We consider 7 crystals of space group Ima2 that contain selenium. Their formation energy and lattice parameter a were calculated at the PET-OMat-S level with UPET and are listed in the table. Calculations of this kind do not show whether all of these crystals can be made, and some of them exist only on paper.

| crystal | formation energy (eV/atom) | a (Å) |
|---|---|---|
| Tl2SeS | −0.2509 | 7.080 |
| InCuSe2 | −0.4126 | 8.299 |
| ZnCd3SeS3 | −0.6631 | 8.301 |
| Mg2SeS | −1.3265 | 8.268 |
| Na3AlGeSe | −0.4737 | 6.207 |
| CdHgSeS | −0.3891 | 8.625 |
| GaInTeSe | −0.2956 | 7.001 |

Of all entries, CdHgSeS shows the largest lattice parameter a and Na3AlGeSe the smallest, at 8.625 Å and 6.207 Å respectively. No systematic connection between the lattice parameter a and the formation energy is apparent in these results. A mean lattice parameter a of 8.069 Å is found for the 4 crystals that contain sulfur, compared with 7.169 Å for the rest. Although the lattice parameter a of ZnCd3SeS3 (8.301 Å) is close to that of Mg2SeS (8.268 Å), their formation energies differ clearly, at −0.6631 eV/atom and −1.3265 eV/atom.